# Crystals that contain aluminium: calculated minimum direct gap and volume per atom

The table below lists the minimum direct gap and volume per atom of 10 crystals that contain aluminium, calculated at the PBEsol level with Quantum ESPRESSO.

| crystal | structure | minimum direct gap (eV) | volume per atom (Å³) |
|---|---|---|---|
| Al2SiO5 | Pnma | 5.2 | 10.405 |
| SrZrAl2O6 | P4/mmm | 2.3 | 9.929 |
| Al3AsP2 | P3m1 | 2.3 | 21.222 |
| TiAl2PbO6 | P4/mmm | 1.0 | 9.959 |
| Al4Ga2As5P | P3m1 | 1.0 | 22.360 |
| AlGa2As3 | P6_3mc | 0.7 | 22.728 |
| LaYAl2Se6 | R32 | 0.7 | 22.779 |
| TaAlFe2 | Heusler | 0.3 | 12.466 |
| AlIn3As3P | P3m1 | 0.2 | 26.072 |
| Al2Ga3InAs6 | P3m1 | 0.2 | 23.647 |

The minimum direct gap tends to decrease as the volume per atom increases, so that crystals whose volume per atom is larger mostly show a smaller minimum direct gap. For Al3AsP2 and TiAl2PbO6 the tendency does not hold. With 21.222 Å³, the volume per atom of Al3AsP2 is larger than the 9.959 Å³ of TiAl2PbO6, yet its minimum direct gap, 2.3 eV, is larger than 1.0 eV.